**Computed density and bulk modulus of crystals of two elements**

This table gives calculated values of the density and bulk modulus for 10 crystals of two elements. The calculations used PBE+D3 and were carried out in CP2K.

| crystal | structure | density (g/cm³) | bulk modulus (GPa) |
|---|---|---|---|
| PbBi | WC type | 10.953 | 47.8 |
| LaPb3 | Cu3Au type | 10.520 | 49.8 |
| HgTe | zinc blende | 7.651 | 39.0 |
| InTe | CsCl type | 7.028 | 37.0 |
| LaAs | NiAs type | 5.917 | 64.6 |
| GeC | zinc blende | 5.775 | 175.2 |
| Sn3N4 | P6_3/m | 5.679 | 103.0 |
| SiAs2 | Pa-3 | 5.260 | 81.5 |
| Ag2S | Pn-3m | 5.219 | 52.2 |
| BP | R-3m | 2.986 | 161.8 |

Crystals with a higher density generally have a lower bulk modulus, although the relation is not strict. A counterexample is provided by GeC and Ag2S. With a density of 5.775 g/cm³, GeC exceeds the 5.219 g/cm³ of Ag2S in this respect, yet its bulk modulus is higher: 175.2 GPa, as opposed to 52.2 GPa for Ag2S.

GeC and Sn3N4 have nearly the same density, 5.775 g/cm³ and 5.679 g/cm³, yet their bulk moduli differ clearly, at 175.2 GPa and 103.0 GPa. Among the crystals in the table, GeC has the highest bulk modulus, at 175.2 GPa, and InTe has the lowest bulk modulus, at 37.0 GPa.